Below are degree of spin polarisation near the Fermi level and density of states near the Fermi level of 10 crystals of four elements. All values were calculated in VASP with PBE. The structures used here were relaxed with PBEsol in advance.

```
crystal      structure  degree of spin polarisation (%)  DOS within 0.2 eV of the Fermi level (states/eV per atom)
Mn2GaCo4Ge        R-3m                             88.7                                                       0.40
MgZnCuO3          P3m1                             40.3                                                       0.52
LaCrBiO         P4/nmm                             28.5                                                       0.51
ZnCo3NiCu3       P-6m2                             54.3                                                       0.81
Mn3In2Re3C2       Pmmm                              3.5                                                       0.77
Cs2HfTiBr6       P-3m1                             19.6                                                       0.27
TiVCd3Cu3         P4mm                             10.7                                                       0.73
MnNiRhSn         F-43m                             32.1                                                       0.74
TiCo6AgC2       P4/mmm                             54.9                                                       0.76
MgFeCuMo          P4mm                             32.8                                                       0.69
```

Degree of spin polarisation near the Fermi level and density of states near the Fermi level show no clear relation in this table.